For 6 crystals of space group R-3m that contain molybdenum, the lattice parameters c were calculated with r2SCAN+SOC, using the unnamed plane-wave code. The values are given in the table below. The mean atomic mass is determined by the formula alone and does not come from the calculations.

| crystal | mean atomic mass (u) | c (Å) |
|---|---|---|
| Nb2V3Mo | 72.4 | 12.3498 |
| Ti3Mo2 | 67.1 | 13.8938 |
| Zr3Mo2 | 93.1 | 14.7663 |
| NbMo | 94.4 | 12.3973 |
| V3Mo2 | 68.9 | 13.5898 |
| Ta3Mo2 | 146.9 | 14.2555 |

The lattice parameter c ranges from 12.3498 Å for Nb2V3Mo to 14.7663 Å for Zr3Mo2. Within this table, the mean atomic mass gives no clear indication of the lattice parameter c.